Below are the change in volume per atom, distance to the site's neighbours and density of states near the Fermi level of 8 point defects in crystals that contain titanium. All values come from calculations with r2SCAN in GPAW.

| crystal | crystal structure | defect | change in volume (%) | mean distance to neighbours (Å) | DOS within 0.4 eV of the Fermi level (states/eV per atom) |
|---|---|---|---|---|---|
| TiSi2 | Fddd | 25% V | -2.74 | 2.6277 | 0.30 |
| YTi2Ga4 | I4/mmm | 6.25% Si | -0.54 | 2.7765 | 0.70 |
| HfTi2C3 | P-3m1 | 25% W | -0.15 | 2.1899 | 0.19 |
| TiGe2 | Fddd | 8.33% Ta | 0.06 | 2.7957 | 0.34 |
| Ti5W3Si6Ge2 | Pmm2 | 16.7% As | 1.43 | 2.8543 | 0.46 |
| Ti | P6/mmm | 11.1% Sc | 3.43 | 2.9205 | 1.03 |
| TiTaNbC3 | P3m1 | 16.7% P | 7.68 | 2.5740 | 0.36 |
| Ti3MoSi4 | Pm | 25% Sn | 9.90 | 2.7563 | 0.59 |

Of the crystals in the table, Ti with 11.1% Sc has the largest distance to the site's neighbours (2.9205 Å) and HfTi2C3 with 25% W has the smallest distance to the site's neighbours (2.1899 Å). As a tendency, a higher density of states near the Fermi level goes with a larger distance to the site's neighbours. A few crystals may depart from it. Compare YTi2Ga4 with 6.25% Si with Ti5W3Si6Ge2 with 16.7% As: the density of states near the Fermi level is higher for YTi2Ga4 with 6.25% Si (0.70 states/eV per atom) than for Ti5W3Si6Ge2 with 16.7% As (0.46 states/eV per atom), while the distance to the site's neighbours of YTi2Ga4 with 6.25% Si (2.7765 Å) is smaller than that of Ti5W3Si6Ge2 with 16.7% As (2.8543 Å). This is an exception to the tendency. Likewise, the tendency does not hold for Ti3MoSi4 with 25% Sn and TiGe2 with 8.33% Ta. Ti3MoSi4 with 25% Sn has the higher density of states near the Fermi level of the two (0.59 states/eV per atom, while TiGe2 with 8.33% Ta has 0.34 states/eV per atom), and yet its distance to the site's neighbours (2.7563 Å) is smaller than that of TiGe2 with 8.33% Ta (2.7957 Å).